Results for bismuth-doped crystals that contain tellurium (change in volume per atom and distance to the site's neighbours)

For this table I ran the unnamed code with r2SCAN on 10 bismuth-doped crystals that contain tellurium and took their change in volume per atom and distance to the site's neighbours from the output.

| crystal | crystal structure | defect | change in volume (%) | mean distance to neighbours (Å) |
|---|---|---|---|---|
| TlAgTe | Pnma | Bi-doped, cell of 24 atoms | -0.05 | 2.909 |
| Zn3Be2Te3Se2 | R3m | Bi-doped, cell of 30 atoms | 0.18 | 2.619 |
| MgZnCd2Te4 | Amm2 | Bi-doped, cell of 32 atoms | 0.43 | 2.823 |
| MgCd2Hg2Te5 | I-4m2 | Bi-doped, cell of 30 atoms | 0.47 | 2.829 |
| Mg4CdTe4Se | R-3m | Bi-doped, cell of 30 atoms | 0.48 | 3.041 |
| In2SnTe | I-42d | Bi-doped, cell of 32 atoms | 0.95 | 2.931 |
| InTe | rock salt | Bi-doped, cell of 32 atoms | 1.30 | 3.159 |
| Mg2Cd2Te3Se | C2 | Bi-doped, cell of 32 atoms | 1.52 | 3.103 |
| Mg2CdHgTe4 | P3m1 | Bi-doped, cell of 32 atoms | 2.12 | 3.105 |
| Ag4TeSe5 | I4/m | Bi-doped, cell of 30 atoms | 2.71 | 2.959 |

I see a general trend: a larger change in volume per atom usually comes with a larger distance to the site's neighbours. I'd point out Bi-doped Ag4TeSe5 and Bi-doped InTe as a counterexample. Bi-doped Ag4TeSe5 has a change in volume per atom of 2.71 % and Bi-doped InTe one of 1.30 %, while their distances to the site's neighbours are 2.959 Å and 3.159 Å, so the distance to the site's neighbours of Bi-doped Ag4TeSe5 is smaller. The distance to the site's neighbours ranges from 2.619 Å for Bi-doped Zn3Be2Te3Se2 up to 3.159 Å for Bi-doped InTe.